Calculated band gap, mean nearest-neighbour distance, Poisson's ratio and Young's modulus for crystals that contain boron

This entry lists 6 crystals that contain boron together with their band gap, mean nearest-neighbour distance, Poisson's ratio and Young's modulus, which I obtained from PBE calculations in Quantum ESPRESSO.

<table>
<tr><th>crystal</th><th>structure</th><th>band gap (eV)</th><th>mean nearest-neighbour distance (Å)</th><th>Poisson's ratio</th><th>Young's modulus (GPa)</th></tr>
<tr><td>Al2B3PN4</td><td>Imm2</td><td>0.97</td><td>1.761</td><td>0.198</td><td>411</td></tr>
<tr><td>Ga3BP4</td><td>P-43m</td><td>1.10</td><td>2.176</td><td>0.221</td><td>153</td></tr>
<tr><td>BN</td><td>wurtzite</td><td>5.22</td><td>1.567</td><td>0.117</td><td>855</td></tr>
<tr><td>BP</td><td>zinc blende</td><td>1.26</td><td>1.969</td><td>0.124</td><td>365</td></tr>
<tr><td>B2PN</td><td>R3m</td><td>0.34</td><td>1.694</td><td>0.167</td><td>426</td></tr>
<tr><td>InBP2</td><td>P-4m2</td><td>0.15</td><td>2.190</td><td>0.253</td><td>137</td></tr>
</table>

Crystals with a higher Young's modulus mostly have a lower Poisson's ratio, though not without exceptions. An exception I find is Al2B3PN4, whose Young's modulus (411 GPa) is higher than that of BP (365 GPa) while its Poisson's ratio (0.198) is higher than that of BP (0.124). In this set the Poisson's ratio is lowest for BN (0.117) and highest for InBP2 (0.253).